Here are ionisation energy, minimum direct gap and electron affinity for 9 films with (0001) faces that contain germanium. None of these are measured. They were calculated with PBEsol in VASP.

| crystal | crystal structure | film | ionisation energy (eV) | minimum direct gap (eV) | electron affinity (eV) |
|---|---|---|---|---|---|
| SiGe(0001) | P6_3/mmc | 19.3 Å, H-capped | 4.431 | 0.7 | 3.697 |
| Ge3N4(0001) | – | 8 Å, N at the surface | 6.010 | 0.7 | 5.261 |
| GeSb2Te2Se2(0001) | R-3m | 13.0 Å | 4.258 | 0.6 | 3.867 |
| GeO2(0001) | P3_221 | 11.4 Å | 8.321 | 3.8 | 4.806 |
| Ge4H(0001) | – | 13 Å, H-capped, H at the surface | 4.312 | 0.2 | 4.124 |
| Ge15P2N18(0001) | – | 8 Å, P at the surface | 5.780 | 1.0 | 4.781 |
| Ge(0001) | P6_3/mmc | 13.1 Å, H-capped | 4.313 | 0.2 | 4.125 |
| Ge15As2N18(0001) | – | 8 Å, As at the surface | 5.579 | 1.0 | 4.655 |
| MgTi2GeO6(0001) | – | 9 Å, Ge at the surface | 6.170 | 2.6 | 3.741 |

Minimum direct gap and ionisation energy tend to go together. Where the minimum direct gap is larger, the ionisation energy is usually higher too. The tendency does not hold for Ge15As2N18(0001) and Ge3N4(0001). The minimum direct gap is 1.0 eV for Ge15As2N18(0001) and 0.7 eV for Ge3N4(0001). The ionisation energy is 5.579 eV for Ge15As2N18(0001) and 6.010 eV for Ge3N4(0001), so lower for Ge15As2N18(0001).